### Table of Fermi velocity and mean nearest-neighbour distance for crystals of three elements

Listed here are the Fermi velocity and mean nearest-neighbour distance of 10 crystals of three elements, each value calculated with r2SCAN in the unnamed plane-wave code.

| crystal | mean Fermi velocity (×10⁵ m/s) | mean nearest-neighbour distance (Å) |
|---|---|---|
| GaAlSb2 (C222) | 10.85 | 2.8108 |
| AgPd2Sn (Heusler) | 9.98 | 2.7897 |
| InNiCu2 (F-43m) | 8.59 | 2.5888 |
| Ta2AlC (R3m) | 6.11 | 2.3409 |
| Ta2CuRu (Cmmm) | 5.05 | 2.7466 |
| Zr2CN (R3m) | 4.76 | 2.1621 |
| WGeC2 (R3m) | 4.23 | 1.9915 |
| Hf2NbN (Cmmm) | 3.94 | 2.1988 |
| HfCuN2 (P3m1) | 2.50 | 2.0117 |
| LaBC (I4mm) | 2.33 | 1.8001 |

The mean nearest-neighbour distance of GaAlSb2, 2.8108 Å, is the largest in the table, and that of LaBC, 1.8001 Å, is the smallest. In most pairs of crystals, the one with the higher Fermi velocity also has the larger mean nearest-neighbour distance. The tendency does not hold for InNiCu2 and Ta2CuRu. The Fermi velocity of InNiCu2 is higher (8.59 ×10⁵ m/s against 5.05 ×10⁵ m/s), but its mean nearest-neighbour distance (2.5888 Å) is smaller than that of Ta2CuRu (2.7466 Å).